The table lists 12 crystals that contain nitrogen with their mean nearest-neighbour distance, formation energy and c-axis product of resistivity and mean free path. All values come from PBE calculations run in Quantum ESPRESSO 7.5.

```
crystal	structure	mean nearest-neighbour distance (Å)	formation energy (eV/atom)	c-axis product of resistivity and mean free path (×10⁻¹⁶ Ω m²)
TiN	rock salt	2.124	-1.742	6.03
Ti2N	R-3m	2.077	-1.261	7.05
NbN	WC type	2.235	-1.167	81.02
HfNbCN	P4/mmm	2.249	-1.137	7.30
TiTaCN	P4/mmm	2.185	-1.081	7.04
ZrNbCN	P3m1	2.249	-1.057	15.17
TaVN	P3m1	2.072	-0.847	9.46
TaNbCN	R3m	2.194	-0.842	20.52
Sr2N	R-3m	2.611	-0.558	201.03
Ba2N	R-3m	2.771	-0.436	126.88
MoN	WC type	2.185	-0.335	4.65
NbSiCN	P4/mmm	2.180	0.051	6.26
```

Put the mean nearest-neighbour distance next to the c-axis product of resistivity and mean free path. Where the mean nearest-neighbour distance is larger, the c-axis product of resistivity and mean free path is mostly larger as well. Not every pair follows this. For MoN, the mean nearest-neighbour distance is 2.185 Å, above the 2.072 Å of TaVN. But the c-axis product of resistivity and mean free path of MoN is 4.65 ×10⁻¹⁶ Ω m², which is smaller than the 9.46 ×10⁻¹⁶ Ω m² of TaVN. Sr2N has the largest c-axis product of resistivity and mean free path here, 201.03 ×10⁻¹⁶ Ω m². MoN has the smallest, 4.65 ×10⁻¹⁶ Ω m².